Calculations with PBEsol in VASP 6.6.1 gave the band gap and surface energy for 8 films with (11-20) faces, which are tabulated below.

\begin{tabular}{lrrrr}
\hline
crystal & crystal structure & film & band gap (eV) & surface energy (J/m²) \\
\hline
MgZnCd2S4(11-20) & P3m1 & 6.0 Å & 2.4 & 0.456 \\
Pb5Se2S3(11-20) & R-3m & 8.5 Å & 1.2 & 0.357 \\
GaAlAs2(11-20) & R3m & 18.0 Å & 0.8 & 0.770 \\
InBP2(11-20) & P3m1 & 7.2 Å & 0.5 & 0.160 \\
In4As2PN(11-20) & R3m & 6.1 Å & 0.5 & 0.536 \\
TaCu(11-20) & R-3m & 8.3 Å & 0.0 & 2.162 \\
Re(11-20) & hcp & 4.1 Å & 0.0 & 3.718 \\
SrPdAs(11-20) & P6\_3/mmc & 8.5 Å & 0.0 & 1.073 \\
\hline
\end{tabular}

A higher surface energy was, as a rule, accompanied by a smaller band gap. The tendency did not hold for MgZnCd2S4(11-20) compared with InBP2(11-20): with a higher surface energy (0.456 J/m² against 0.160 J/m²), MgZnCd2S4(11-20) had a larger band gap, 2.4 eV against 0.5 eV. The surface energy ranged from 0.160 J/m² for InBP2(11-20) to 3.718 J/m² for Re(11-20).